Computed ionisation energy and minimum direct gap of films with (001) faces

The ionisation energy and minimum direct gap of 12 films with (001) faces were calculated with HSE03 in VASP and are listed below. The crystal structures were relaxed beforehand with PBEsol.

| crystal | crystal structure | film | ionisation energy (eV) | minimum direct gap (eV) |
|---|---|---|---|---|
| ZrHfO4(001) | P2_1/c | 5.4 Å | 7.6 | 4.813 |
| KI(001) | – | 8 Å, K at the surface | 6.3 | 4.495 |
| TlI(001) | – | 8 Å, Tl at the surface | 6.2 | 3.682 |
| MgO(001) | rock salt | 12.6 Å | 6.2 | 4.744 |
| RbI(001) | – | 8 Å, Rb at the surface | 6.2 | 4.565 |
| AgCl(001) | rock salt | 8.2 Å | 6.1 | 3.915 |
| HfO2(001) | rutile | 4.8 Å | 5.6 | 3.636 |
| CaS(001) | rock salt | 8.5 Å | 5.3 | 3.333 |
| PbTe(001) | rock salt | 9.6 Å | 4.7 | 1.062 |
| PbSe(001) | rock salt | 12.2 Å | 4.6 | 1.199 |
| YSc2N3(001) | – | 7 Å, Sc at the surface | 4.3 | 1.012 |
| YN(001) | – | 7 Å, Y at the surface | 3.6 | 1.067 |

Minimum direct gap and ionisation energy mostly rise together: a larger minimum direct gap usually means a higher ionisation energy. Counterexample: MgO(001) and KI(001). Minimum direct gap: 4.744 eV and 4.495 eV. Ionisation energy: 6.2 eV and 6.3 eV. So MgO(001) has the larger minimum direct gap and yet the lower ionisation energy. Ionisation energy: maximum 7.6 eV (ZrHfO4(001)), minimum 3.6 eV (YN(001)).